## Band gap and formation energy calculated for crystals of space group P1

Listed below are 11 crystals of space group P1 together with their band gap and formation energy. These quantities were computed at the PBE level, and Quantum ESPRESSO was used for all calculations.

```
crystal       band gap (eV)  formation energy (eV/atom)
ZrHfSi2O8               4.8                       -3.04
ScInSiGeO7              3.2                       -2.38
LuYNb2O8                2.9                       -3.09
Mg4SiGe2SnN8            2.5                       -0.66
YSc2Al2InN6             2.4                       -1.24
Al7Sb2As2P3             1.3                       -0.43
Al4B2P5N                1.1                       -0.50
Si2GeSn3Se12            1.0                       -0.25
Ti2TaVO8                0.0                       -2.80
Ga4Sb2AsP               0.0                       -0.23
In5BAs4P2               0.0                       -0.06
```

Crystals with a higher formation energy tend to have a smaller band gap. Contrary to this tendency, Al7Sb2As2P3 has a higher formation energy than Ti2TaVO8 (-0.43 eV/atom against -2.80 eV/atom), while its band gap is larger (1.3 eV against 0.0 eV). The band gaps obtained with PBE are usually underestimated relative to measurement.